## Calculated minimum direct gap, lattice parameter a, maximum zone-centre phonon frequency without LO shift and minimum optical phonon frequency for crystals of space group F-43m

This table covers 6 crystals of space group F-43m. Its columns give the minimum direct gap, lattice parameter a, maximum zone-centre phonon frequency without LO shift and minimum optical phonon frequency. The numbers come from HSE06 calculations run in the unnamed code.

```
crystal   minimum direct gap (eV)  a (Å)  max. phonon at Γ, no LO shift (cm⁻¹)  min. optical phonon at Γ (cm⁻¹)
LiScRhSb                     1.52   6.38                                379.89                            159.5
LiLuRhSb                     1.24   6.53                                348.36                            143.2
LiYRhSb                      1.34   6.59                                342.25                            133.8
SiGeO4                       6.31   7.65                               1178.26                           −120.0
TiSiO4                       6.20   7.87                               1109.96                             32.6
SnSiO4                       4.98   8.10                               1117.62                           −111.3
```

Now compare the minimum direct gap with the maximum zone-centre phonon frequency without LO shift. Crystals with a larger minimum direct gap mostly have a higher maximum zone-centre phonon frequency without LO shift as well. This is a tendency, not a strict rule. The trend has exceptions, and LiYRhSb and LiLuRhSb are one example. LiYRhSb has a larger minimum direct gap than LiLuRhSb (1.34 eV versus 1.24 eV). Still, the maximum zone-centre phonon frequency without LO shift of LiYRhSb is lower (342.25 cm⁻¹ versus 348.36 cm⁻¹). Now split the table into two groups. 3 crystals contain oxygen. Their mean minimum direct gap is 5.83 eV. The remaining crystals have a mean minimum direct gap of 1.37 eV. Which crystal has the largest minimum direct gap? The answer is SiGeO4, with 6.31 eV. The smallest minimum direct gap is found for LiLuRhSb, with 1.24 eV. Here is a simple rule for reading this table. Each negative frequency is really an imaginary one. Imaginary frequencies tell us that the structure is unstable in this form.